For 8 crystals of space group Cmcm, the density of states near the Fermi level, mean nearest-neighbour distance and density were calculated with PBEsol, using VASP, and are collected in the table below.

```
crystal  DOS within 0.2 eV of the Fermi level (states/eV per atom)  mean nearest-neighbour distance (Å)  density (g/cm³)
TaB                                                          0.208                                2.136           14.318
TiGe                                                         0.471                                2.544            6.395
TiMoB3                                                       0.399                                1.996            6.361
SrCuO2                                                       0.170                                2.030            5.395
MnHO2                                                        0.370                                1.588            4.225
SnH4                                                         0.150                                1.111            3.971
GeH4                                                         0.138                                1.069            3.219
SiH4                                                         0.126                                1.057            1.569
```

No crystal in the table has a density of states near the Fermi level above that of TiGe, which is 0.471 states/eV per atom, and none has one below that of SiH4, which is 0.126 states/eV per atom. The mean nearest-neighbour distance mostly follows the density of states near the Fermi level: crystals with a higher density of states near the Fermi level generally show a larger mean nearest-neighbour distance. Compare TiMoB3 with TaB: the density of states near the Fermi level is higher for TiMoB3 (0.399 states/eV per atom) than for TaB (0.208 states/eV per atom), while the mean nearest-neighbour distance of TiMoB3 (1.996 Å) is smaller than that of TaB (2.136 Å). This is an exception to the tendency. Among the crystals, 4 contain hydrogen. Their mean density of states near the Fermi level is 0.196 states/eV per atom, while the other crystals have a mean of 0.312 states/eV per atom. The density of states near the Fermi level grows steadily down the group, as the series SiH4 0.126 states/eV per atom, GeH4 0.138 states/eV per atom, SnH4 0.150 states/eV per atom shows.